## Effective hole mass and effective electron mass of crystals that contain arsenic

The table lists the effective hole mass and effective electron mass of 11 crystals that contain arsenic, calculated with mBJ in VASP. The crystal structures were relaxed with PBE before these calculations.

| crystal | hole mass (mₑ) | electron mass (mₑ) |
|---|---|---|
| AgHgAsS3 (Cc) | 1.345 | 0.57 |
| Al4AsP3 (P-4m2) | 0.420 | 0.35 |
| Al4GaIn3As2P6 (Cm) | 0.327 | 0.22 |
| AlAs (zinc blende) | 0.301 | 0.36 |
| Mg2ZnAsP (P3m1) | 0.278 | 0.26 |
| Mg2HgAsP (P3m1) | 0.269 | 0.24 |
| GaAlAs2 (R3m) | 0.215 | 0.11 |
| AlGa2BAs4 (Pm) | 0.213 | 0.24 |
| Al8Bi2Sb3As3 (Fmm2) | 0.206 | 0.12 |
| Ga4SbAsP2 (Cm) | 0.205 | 0.12 |
| GaAs (zinc blende) | 0.158 | 0.07 |

The effective hole mass is largest for AgHgAsS3, at 1.345 mₑ, and smallest for GaAs, at 0.158 mₑ. The effective hole mass and the effective electron mass tend to rise together: a larger effective hole mass usually comes with a larger effective electron mass. Al4GaIn3As2P6 and Mg2ZnAsP go against this tendency. Al4GaIn3As2P6 has the larger effective hole mass (0.327 mₑ against 0.278 mₑ), yet its effective electron mass is smaller: 0.22 mₑ against 0.26 mₑ. Whether all of these crystals can be made is not shown by such calculations. Some exist only on paper.